# Selected crystals that contain silicon and their calculated shear modulus and bulk modulus

This table gives calculated values of the shear modulus and bulk modulus for 7 crystals that contain silicon. The calculations used PBE+D3(BJ) and were carried out in SIESTA.

| crystal | structure | shear modulus (GPa) | bulk modulus (GPa) |
|---|---|---|---|
| Mg6SiGe2 | Immm | 49.57 | 61 |
| KAgSiF6 | F-43m | 13.88 | 48 |
| Mg6SiGeSn | Imm2 | 43.12 | 55 |
| ZnSiN2 | R-3m | 148.99 | 257 |
| SiSnC2 | P6_3mc | 116.26 | 157 |
| MgSiN2 | P3m1 | 84.18 | 155 |
| MgSiN2 | R3m | 74.01 | 151 |

Of all the entries, ZnSiN2 shows the highest bulk modulus (257 GPa), while KAgSiF6 shows the lowest bulk modulus (48 GPa). When the crystals are arranged by their bulk modulus, they appear in exactly the same order as when arranged by their shear modulus, without exception. The 3 crystals that contain nitrogen have a mean bulk modulus of 188 GPa, while the remaining crystals have a mean of 80 GPa.